Given below are band gap and mean nearest-neighbour distance of 11 crystals of three elements, as calculated with PBE using Quantum ESPRESSO 7.5. No calculation was needed for the mean atomic mass, which follows directly from the formula.

\begin{tabular}{lrrr}
\hline
crystal & band gap (eV) & mean atomic mass (u) & mean nearest-neighbour distance (Å) \\
\hline
W2MoN3 (P3m1) & 0.000 & 84 & 1.996 \\
CsFeS2 (Immm) & 0.784 & 63 & 2.546 \\
SrBrF (P4/nmm) & 5.009 & 62 & 2.770 \\
GaInS3 (R-3) & 0.270 & 56 & 2.468 \\
Ni4SiGe (Pmmn) & 0.000 & 56 & 2.358 \\
Zr2NbN3 (Cmmm) & 0.000 & 53 & 2.239 \\
NaAgCl2 (P-3m1) & 1.622 & 50 & 2.825 \\
Sc2AlGa (Cmmm) & 0.000 & 47 & 2.949 \\
ZrTiSi4 (Amm2) & 0.000 & 42 & 2.544 \\
GaAl3N4 (Pm-3m) & 1.735 & 26 & 2.063 \\
LiCuH2 (I-42d) & 1.862 & 18 & 1.728 \\
\hline
\end{tabular}

The band gap and the mean atomic mass appear unrelated here.